**Computed transverse speed of sound and Poisson's ratio across crystals of three elements**

We report here the transverse speed of sound and Poisson's ratio of 8 crystals of three elements. Each value comes from a PET-MAD-S 1.6 calculation run in UPET.

| crystal | transverse speed of sound (km/s) | Poisson's ratio |
|---|---|---|
| Ag3AsSe4 (Pmn2_1) | 1.389 | 0.365 |
| CsPbI3 (P4/mbm) | 1.165 | 0.319 |
| GaIn4Sb5 (Imm2) | 2.002 | 0.280 |
| Al3GaSb4 (Pm) | 2.498 | 0.267 |
| Ti4VN5 (Immm) | 5.138 | 0.267 |
| YAgSi (P-62m) | 2.898 | 0.244 |
| Sc3InN4 (I4/mmm) | 5.044 | 0.206 |
| TaWGe4 (P4/mmm) | 3.390 | 0.163 |

- When the crystals are compared pairwise, the one with the higher Poisson's ratio mostly has the lower transverse speed of sound.
- Against this trend, Ti4VN5 has a higher Poisson's ratio than TaWGe4 (0.267 versus 0.163), and still the transverse speed of sound of Ti4VN5 is higher: 5.138 km/s against 3.390 km/s.
- The transverse speed of sound ranges from 1.165 km/s for CsPbI3 to 5.138 km/s for Ti4VN5.